The table lists the calculated transverse speed of sound, formation energy and Poisson's ratio of 7 crystals that contain aluminium. All values were obtained with SevenNet-l3i5 in SevenNet.

| crystal | structure | transverse speed of sound (km/s) | formation energy (eV/atom) | Poisson's ratio |
|---|---|---|---|---|
| Al7Co4Ag3 | P3m1 | 2.366 | -0.057 | 0.375 |
| AlGa3Au2 | Pn-3m | 0.842 | -0.276 | 0.459 |
| AlCu2Rh | P4/mmm | 2.370 | -0.422 | 0.367 |
| AlRu2Mo | Heusler | 2.598 | -0.507 | 0.384 |
| LaAl2Cu3O6 | C2/m | 3.184 | -2.038 | 0.323 |
| Li2AlGaO4 | Pc | 3.852 | -2.387 | 0.262 |
| Al4GeO8 | C2/m | 4.921 | -2.703 | 0.266 |

The formation energies and transverse speeds of sound in the table are broadly anticorrelated: crystals with a higher formation energy mostly show a lower transverse speed of sound. This trend is not followed by Al7Co4Ag3 and AlGa3Au2. For Al7Co4Ag3, the formation energy is -0.057 eV/atom and the transverse speed of sound is 2.366 km/s, while for AlGa3Au2 they are -0.276 eV/atom and 0.842 km/s. Thus the formation energy of Al7Co4Ag3 is higher, but its transverse speed of sound is higher.